We computed effective hole mass and minimum direct gap with GLLB-SC in GPAW 26.7.0 for 9 crystals of space group Pm, and the table gives the results. The structures used here had already been relaxed with PBEsol. The mean atomic mass simply comes from the formula and is not an output of the calculations.

| crystal | hole mass (mₑ) | mean atomic mass (u) | minimum direct gap (eV) |
|---|---|---|---|
| Mg2Zn2Te3Se | 0.36 | 80.1 | 1.64 |
| Al3InAs4 | 0.30 | 61.9 | 2.22 |
| Al3InP4 | 0.43 | 40.0 | 2.88 |
| Al2In2SeS3 | 0.55 | 57.3 | 3.02 |
| Zn4SeS3 | 0.44 | 54.6 | 3.21 |
| TaNb2VO10 | 2.82 | 41.3 | 3.24 |
| Al3InN4 | 0.92 | 31.5 | 3.62 |
| TaNbSb2O10 | 2.69 | 48.4 | 4.04 |
| HfSi5N8 | 1.37 | 30.8 | 5.19 |

- The largest minimum direct gap in the table belongs to HfSi5N8 (5.19 eV), the smallest to Mg2Zn2Te3Se (1.64 eV).
- On the whole, the effective hole mass follows the minimum direct gap: a crystal with a larger minimum direct gap usually has a larger effective hole mass.
- The tendency does not hold for HfSi5N8 compared with TaNb2VO10. Although the minimum direct gap of HfSi5N8 is larger, at 5.19 eV against 3.24 eV, its effective hole mass of 1.37 mₑ is smaller than the 2.82 mₑ of TaNb2VO10.
- A mean minimum direct gap of 2.62 eV holds for the 3 crystals that contain selenium, while the rest average 3.53 eV.
- The minimum direct gap hardly separates Zn4SeS3 (3.21 eV) from TaNb2VO10 (3.24 eV), while the effective hole mass does: 0.44 mₑ for Zn4SeS3, 2.82 mₑ for TaNb2VO10.
- Look at Al3InN4 3.62 eV, Al3InP4 2.88 eV, Al3InAs4 2.22 eV: a single element moves down its group, and the minimum direct gap goes down every time.